Table of outward shift of the neighbours, defect formation energy and maximum shift of a host atom for oxygen vacancies

For 12 oxygen vacancies, the table lists outward shift of the neighbours, defect formation energy and maximum shift of a host atom as calculated at the PBEsol level in GPAW.

```
crystal    crystal structure                                               defect  mean outward shift of neighbours (Å)  defect formation energy (eV)  max. shift of a host atom (Å)
CdMoSiO6                P312                          O vacancy, cell of 26 atoms                                  0.28                          3.79                           0.43
TiSi2GeO8               Immm  O vacancy (next to 2 Si and 1 Ti), cell of 35 atoms                                  0.17                          5.90                           0.19
TiO2                    Pbcn                          O vacancy, cell of 23 atoms                                  0.11                          5.44                           0.26
La2O3                  P-3m1            O vacancy (4-fold site), cell of 29 atoms                                  0.07                          6.57                           0.12
Mg3CuO4                Pm-3m           O vacancy (next to 6 Mg), cell of 31 atoms                                  0.07                          6.47                           0.07
La2Sn2O7               Fd-3m           O vacancy (next to 4 La), cell of 43 atoms                                  0.00                          7.16                           0.03
Si3SnO8                 Cmmm           O vacancy (next to 3 Si), cell of 23 atoms                                  0.00                          6.19                           0.12
SiGeO4                P2_1/c  O vacancy (next to 1 Ge and 2 Si), cell of 35 atoms                                 −0.03                          5.26                           0.29
ZnCdO2                P4/mmm  O vacancy (next to 4 Cd and 2 Zn), cell of 31 atoms                                 −0.05                          2.80                           0.15
GeSnO4                  Cmmm  O vacancy (next to 2 Ge and 1 Sn), cell of 23 atoms                                 −0.17                          3.89                           0.75
BiAsO4                P2_1/c            O vacancy (site 3 of 4), cell of 23 atoms                                 −0.23                          1.58                           0.24
SiGe3N4O2                 P1           O vacancy (next to 2 Ge), cell of 29 atoms                                 −0.27                          3.17                           0.31
```

Crystals with a higher defect formation energy mostly have a smaller maximum shift of a host atom. The O vacancy in SiGeO4 and the O vacancy in ZnCdO2 go against this: the O vacancy in SiGeO4 has the higher defect formation energy of the two (5.26 eV against 2.80 eV), yet its maximum shift of a host atom is larger (0.29 Å against 0.15 Å). At the top end of defect formation energy is the O vacancy in La2Sn2O7 with 7.16 eV. At the bottom end is the O vacancy in BiAsO4 with 1.58 eV.